## Calculated change in volume per atom and distance to the site's neighbours of cadmium-doped crystals

The table below gives the change in volume per atom and distance to the site's neighbours of 17 cadmium-doped crystals, all calculated with PBE+D3(BJ) in VASP 6.6.1.

\begin{tabular}{lrrrr}
\hline
crystal & crystal structure & defect & change in volume (\%) & mean distance to neighbours (Å) \\
\hline
CuSnO2 & P4mm & Cd-doped, cell of 32 atoms & 3.524 & 2.32 \\
Ta2ZnS4 & P-3m1 & Cd-doped, cell of 28 atoms & 1.677 & 2.61 \\
AuBr & P4\_2/ncm & Cd-doped, cell of 32 atoms & 1.236 & 2.88 \\
Ga2In2Se3S & P3m1 & Cd-doped, cell of 32 atoms & 0.321 & 2.61 \\
Sb2SeSI2 & Pmn2\_1 & Cd-doped, cell of 24 atoms & -0.232 & 2.72 \\
In2SeS & P3m1 & Cd-doped, cell of 32 atoms & -0.907 & 2.67 \\
GaIn3Te4 & P3m1 & Cd-doped, cell of 32 atoms & -0.975 & 2.80 \\
GaIn3Te2Se2 & P3m1 & Cd-doped, cell of 32 atoms & -1.005 & 2.78 \\
In2BiSbTe6 & Cm & Cd-doped, cell of 30 atoms & -1.070 & 3.01 \\
TaInSe2S2 & Pm & Cd-doped, cell of 24 atoms & -1.095 & 2.69 \\
GaIn3Se3S & P3m1 & Cd-doped, −1.6\% biaxial strain in the (0001) plane, cell of 32 atoms & -1.179 & 2.65 \\
BiSb3Te6 & R3m & Cd-doped, cell of 30 atoms & -1.277 & 3.05 \\
GaInTeSe & P-6m2 & Cd-doped, cell of 32 atoms & -1.295 & 2.79 \\
GaInSe2 & P-3m1 & Cd-doped, −1.2\% biaxial strain in the (0001) plane, cell of 32 atoms & -1.345 & 2.65 \\
ZnSn2O3 & P2\_1/m & Cd-doped, cell of 24 atoms & -1.813 & 2.33 \\
GaIn3Se2S2 & P3m1 & Cd-doped, −3\% biaxial strain in the (0001) plane, cell of 32 atoms & -2.004 & 2.58 \\
BiSbS3 & Cm & Cd-doped, cell of 30 atoms & -2.467 & 2.55 \\
\hline
\end{tabular}

Cd-doped BiSb3Te6 has the largest distance to the site's neighbours in the table, at 3.05 Å, and Cd-doped CuSnO2 the smallest, at 2.32 Å. The distance to the site's neighbours does not follow the change in volume per atom in any clear way in this set. The 5 crystals that contain tellurium have a mean distance to the site's neighbours of 2.89 Å, compared with 2.60 Å for the rest.